## The shear modulus, elastic constant C13 and volume per atom of crystals of space group R3 from calculation

The table below lists the shear modulus, elastic constant C13 and volume per atom of 16 crystals of space group R3, all calculated with MACE-MPA-0+D3(BJ) in MACE 0.3.16.

```
crystal,shear modulus (GPa),C13 (GPa),volume per atom (Å³)
ScAl2Ga2In3O12,85.21,96.54,10.65
ScGa2InO6,73.95,101.51,10.98
YScAl2O6,87.50,109.37,10.69
LaScAlBiO6,78.83,74.99,12.23
Lu3GaO6,69.82,105.62,12.41
LuScAl2O6,97.40,82.64,9.92
ZrCdAu6S6,13.13,20.91,23.22
LaLuSc2O6,72.20,84.01,13.00
CsCdAs3O6,6.37,15.25,20.34
Zn4SiGeSn2O12,92.91,127.88,10.31
HfZn2SnO6,78.55,85.22,11.63
HfCd2GeO6,83.23,108.56,11.62
Al3InO6,114.81,113.12,9.52
MgZn3Si2Sn2O12,46.58,71.98,10.33
SnPbI6,4.68,8.76,41.54
Li2SnTeO6,85.36,95.76,10.49
```

If you sort the table by volume per atom, you will find that a larger volume per atom generally means a lower shear modulus. Look at LaScAlBiO6 and MgZn3Si2Sn2O12 to see that the rule is not strict: LaScAlBiO6 has a larger volume per atom (12.23 Å³ against 10.33 Å³), but a higher shear modulus (78.83 GPa against 46.58 GPa). The shear modulus ranges from 4.68 GPa for SnPbI6 up to 114.81 GPa for Al3InO6.